**Crystals of space group Pn-3m compared by formation energy, band gap and lattice parameter a**

What this table holds is the formation energy, band gap and lattice parameter a of 7 crystals of space group Pn-3m. None of it is measured: every value comes from LDA calculations run in SIESTA 5.4.2. Keep in mind that LDA usually gives band gaps smaller than those measured.

```
crystal	formation energy (eV/atom)	band gap (eV)	a (Å)
Mg3Sb2	-0.235	0.2	6.560
Mg3ZnSi2	-0.039	0.0	6.163
Mg3P2	-0.446	1.0	5.972
NaLi3S2	-1.364	3.4	5.889
Zn3P2	0.059	0.0	5.548
Na3LiO2	-1.558	2.6	5.272
Na2O	-1.220	0.7	4.918
```

Looking across the table, a larger band gap tends to come with a lower formation energy. An exception is Mg3P2: its band gap is larger than that of Na2O (1.0 eV against 0.7 eV), yet its formation energy is higher (-0.446 eV/atom against -1.220 eV/atom).